Elastic constant C33 and Debye temperature for a set of crystals of space group P3m1

The table below lists the elastic constant C33 and Debye temperature of 11 crystals of space group P3m1, as calculated with PBEsol in the unnamed plane-wave code.

| crystal | C33 (GPa) | elastic Debye temperature (K) |
|---|---|---|
| Cd5HgTe6 | 70.75 | 153.4 |
| Cd4TeSe3 | 77.32 | 169.6 |
| Ga6SbAs5 | 132.95 | 309.0 |
| Ga2SbAsN2 | 153.36 | 315.3 |
| TiNb2SiC4 | 187.25 | 447.6 |
| AlGaAg2S4 | 194.89 | 316.3 |
| Si2Ge2SnC | 203.47 | 427.8 |
| Rb2KTaNb2O9 | 238.07 | 342.8 |
| Al2GaB3P6 | 307.16 | 643.6 |
| AlGa2In3N6 | 311.92 | 474.3 |
| ZrTa3Al2C2 | 314.87 | 471.6 |

The Debye temperature ranges from 153.4 K for Cd5HgTe6 to 643.6 K for Al2GaB3P6. On the whole, crystals with a higher elastic constant C33 also have a higher Debye temperature. The tendency does not hold in every case. Compare Rb2KTaNb2O9 and TiNb2SiC4: the former has the higher elastic constant C33 (238.07 GPa against 187.25 GPa), but its Debye temperature is lower (342.8 K against 447.6 K). ZrTa3Al2C2 and Al2GaB3P6 provide another counterexample. With 314.87 GPa against 307.16 GPa, ZrTa3Al2C2 has the higher elastic constant C33 of the two, but its Debye temperature, 471.6 K, is lower than the value of 643.6 K for Al2GaB3P6. If we separate the 4 crystals that contain aluminium from the rest, we find a mean Debye temperature of 476.5 K for them and of 309.4 K for the others.